The table lists the effective hole mass and band gap of 8 crystals of three elements. All values were calculated with PBE+SOC in SIESTA 5.4.2. Structural relaxation was done separately, with PBEsol.

| crystal | structure | hole mass (mₑ) | band gap (eV) |
|---|---|---|---|
| Si2Ge3Sn | Cc | 0.10 | 0.43 |
| CdSnSe2 | R3m | 0.65 | 0.63 |
| ZnCdSe2 | P3m1 | 0.23 | 0.83 |
| MgCdTe2 | P3m1 | 0.26 | 1.27 |
| Ga2InP3 | I-4m2 | 0.23 | 1.35 |
| MgCdSe2 | P3m1 | 0.35 | 1.46 |
| Si2SnO6 | C2 | 2.96 | 3.37 |
| TiSi2O6 | C2 | 2.76 | 4.25 |

The band gap ranges from 0.43 eV for Si2Ge3Sn to 4.25 eV for TiSi2O6. Effective hole mass and band gap mostly rise together. A larger effective hole mass usually comes with a larger band gap. Compare CdSnSe2 with Ga2InP3. The effective hole mass of CdSnSe2 is larger, at 0.65 mₑ against 0.23 mₑ. But its band gap is smaller, at 0.63 eV against 1.35 eV. The mean band gap is 2.68 eV among the 3 crystals that contain silicon and 1.11 eV among the remaining ones.